The following table holds calculated values. It gives the minimum direct gap, mean nearest-neighbour distance and formation energy for 13 crystals of three elements. The calculations used rSCAN in VASP 6.6.1.

| crystal | structure | minimum direct gap (eV) | mean nearest-neighbour distance (Å) | formation energy (eV/atom) |
|---|---|---|---|---|
| SiCO4 | P2_1 | 7.37 | 1.4103 | -1.9682 |
| TiSiC2 | P-4m2 | 0.79 | 1.9390 | -0.1785 |
| YAlO3 | R3m | 3.03 | 2.0030 | -3.2358 |
| ZrSnO4 | Pnc2 | 3.79 | 2.0317 | -2.8228 |
| AlBiO3 | R3m | 1.31 | 2.0646 | -1.8621 |
| KNbO3 | cubic perovskite | 2.42 | 2.1795 | -2.6941 |
| YGa2N3 | P-3m1 | 1.82 | 2.2027 | -0.6814 |
| LaLuO3 | P3m1 | 4.93 | 2.2625 | -3.8253 |
| YSc2N3 | P-3m1 | 1.11 | 2.3028 | -2.1084 |
| Tl3AsS3 | R3m | 1.39 | 2.5940 | -0.3990 |
| ZnCd4Se5 | I-4m2 | 1.07 | 2.6008 | -0.7542 |
| RbCdBr3 | P6_3mc | 3.39 | 2.9889 | -1.5189 |
| Pb3Te2S | I4/mmm | 0.54 | 3.0703 | -0.5111 |

The table shows a tendency. The formation energy mostly falls as the minimum direct gap grows. SiCO4 and YAlO3 form an exception. SiCO4 has the larger minimum direct gap of the two, with 7.37 eV against 3.03 eV. Its formation energy, however, is higher, with -1.9682 eV/atom against -3.2358 eV/atom. The mean minimum direct gap is 3.81 eV for the 6 crystals that contain oxygen. It is 1.44 eV for all other crystals.